Tabulated maximum atomic spin moment and volume per atom for crystals of space group R-3

Here we turn to 9 crystals of space group R-3. Their maximum atomic spin moment and volume per atom, as listed in the table, come from calculations with PBE+U performed in VASP.

```
crystal,max. spin moment of an atom (μB),volume per atom (Å³)
NaCa3V4O12,1.00,11.18
Ti3TlNi4O12,1.77,10.53
CrAg2I6O18,2.17,15.40
Na6Li2CrO6,2.21,11.80
CsRb2NiF6,2.33,20.29
TiCoO3,2.71,10.55
NaCoAsO4,2.73,14.20
AlFeO3,4.29,9.63
MgV3Mn4O12,4.42,10.62
```

In this set, knowing the maximum atomic spin moment of a crystal says little about its volume per atom. No crystal in the table exceeds MgV3Mn4O12 in maximum atomic spin moment (4.42 μB), and none falls below NaCa3V4O12 (1.00 μB). Of the crystals listed, 3 contain sodium. Their mean maximum atomic spin moment is 1.98 μB, against 2.95 μB for the remainder.